Below, the table shows the mean nearest-neighbour distance, density, effective electron mass and minimum direct gap of 8 crystals that contain niobium, as we calculate them with r2SCAN in VASP.

| crystal | structure | mean nearest-neighbour distance (Å) | density (g/cm³) | electron mass (mₑ) | minimum direct gap (eV) |
|---|---|---|---|---|---|
| Cs2TaNbO6 | Fm-3m | 2.2288 | 7.5 | 0.4 | 1.936 |
| KBaHfNbO6 | F-43m | 2.1875 | 6.6 | 0.5 | 2.881 |
| AgNbO3 | R-3 | 2.0010 | 6.1 | 1.8 | 2.706 |
| Sr2NbAlO6 | P4/mmm | 2.0835 | 5.4 | 0.4 | 1.436 |
| BaLiTiNbO6 | F-43m | 2.1407 | 5.1 | 0.5 | 2.092 |
| KNbO3 | R3m | 2.0667 | 4.6 | 0.8 | 3.642 |
| LaNb2AlO8 | Cm | 1.9100 | 4.6 | 1.3 | 3.548 |
| KNbSe3 | R3m | 2.6306 | 4.4 | 0.4 | 0.848 |

Crystals with a larger effective electron mass tend to have a smaller mean nearest-neighbour distance. The trend breaks for KBaHfNbO6 and Sr2NbAlO6. Although the effective electron mass of KBaHfNbO6 is larger (0.5 mₑ, compared with 0.4 mₑ for Sr2NbAlO6), the mean nearest-neighbour distance of KBaHfNbO6 is larger (2.1875 Å, compared with 2.0835 Å). The mean nearest-neighbour distance ranges from 1.9100 Å for LaNb2AlO8 up to 2.6306 Å for KNbSe3.